Here we report the lattice parameter b, density, formation energy and lattice parameter a for 8 crystals of space group Pm that contain carbon, all calculated with PBE+D3(BJ) using CP2K.

| crystal | b (Å) | density (g/cm³) | formation energy (eV/atom) | a (Å) |
|---|---|---|---|---|
| Al3GaC2O2 | 3.240 | 3.66 | -0.9730 | 5.473 |
| Si4GeSnC2 | 3.611 | 4.08 | 0.3231 | 5.108 |
| AlGaCO | 3.262 | 4.30 | -0.8086 | 5.538 |
| Si5GeSnC5 | 3.137 | 4.38 | 0.2615 | 5.740 |
| AlGa3C2O2 | 3.268 | 4.89 | -0.6659 | 5.617 |
| Si2Ge5C5 | 3.299 | 5.01 | 0.4738 | 5.879 |
| SiGe5SnC5 | 3.271 | 5.57 | 0.6875 | 6.196 |
| Ge5Sn2C5 | 3.334 | 5.61 | 0.6967 | 7.469 |

Crystals with a higher density mostly have a larger lattice parameter a as well. Si4GeSnC2 breaks the pattern relative to Al3GaC2O2. Its density is higher (4.08 g/cm³ against 3.66 g/cm³), while its lattice parameter a is smaller (5.108 Å against 5.473 Å). Nearly equal densities (5.57 g/cm³ for SiGe5SnC5, 5.61 g/cm³ for Ge5Sn2C5) go with clearly different lattice parameters a (6.196 Å and 7.469 Å). The lattice parameter a ranges from 5.108 Å for Si4GeSnC2 to 7.469 Å for Ge5Sn2C5.